Below are 6 crystals of two elements with their effective electron mass, Poisson's ratio and minimum optical phonon frequency. The values come from PBEsol calculations in GPAW.

```
crystal  structure  electron mass (mₑ)  Poisson's ratio  min. optical phonon at Γ (cm⁻¹)
CdS       wurtzite                 0.1            0.371                             41.8
MgTe      wurtzite                 0.2            0.362                             36.3
SnO2      P4_2/mnm                 0.2            0.300                            103.7
Mg3P2        P-3m1                 0.3            0.296                            162.9
MgO       wurtzite                 0.3            0.344                            191.0
SiO2        P3_221                 0.5            0.082                            120.8
```

There is a general tendency for the effective electron mass to decrease as the Poisson's ratio increases. MgO and SnO2 go against this: MgO has the higher Poisson's ratio (0.344 against 0.300), yet its effective electron mass is larger (0.3 mₑ against 0.2 mₑ). The highest Poisson's ratio belongs to CdS (0.371) and the lowest to SiO2 (0.082).